### Point defects in crystals that contain carbon, calculated maximum gap near the Fermi level and maximum atomic spin moment

The table lists the maximum gap near the Fermi level and maximum atomic spin moment of 15 point defects in crystals that contain carbon, calculated with r2SCAN in the unnamed code.

```
crystal	crystal structure	defect	max. gap near the Fermi level (eV)	max. spin moment of an atom (μB)
NaCNO	R3m	Na vacancy, cell of 51 atoms	5.050	0.04
LaCO	C2/m	Gd-doped, cell of 24 atoms	3.327	6.93
MgCN2	R-3m	In-doped, cell of 64 atoms	2.510	0.26
CaCO3	R-3c	Cl-doped, cell of 40 atoms	2.463	0.21
CsCSN	Pnma	Al-doped, cell of 32 atoms	1.617	0.57
SiC	wurtzite	Cu-doped, cell of 72 atoms	1.540	0.62
MnCN2	R-3m	As-doped, cell of 32 atoms	1.432	4.39
MnCO3	R-3c	F interstitial, cell of 41 atoms	1.333	4.26
CuCSN	R3m	6.25% Cd	1.220	0.19
CsCuC2	P4_2/mmc	P-doped, cell of 32 atoms	1.187	0.26
Si3SnC4	P-43m	Sn vacancy, cell of 63 atoms	0.898	0.29
Mg2C	antifluorite	Co-doped, cell of 48 atoms	0.804	2.26
C	–	3.12% P, sheet	0.529	0.08
TiSiC2	R3m	N-doped, cell of 48 atoms	0.518	0.08
SnC	P6_3mc	Sn vacancy (site 1 of 3), cell of 35 atoms	0.332	0.64
```

The maximum gap near the Fermi level does not follow the maximum atomic spin moment in any clear way. Maximum gap near the Fermi level: maximum 5.050 eV (the Na vacancy in NaCNO), minimum 0.332 eV (the Sn vacancy in SnC).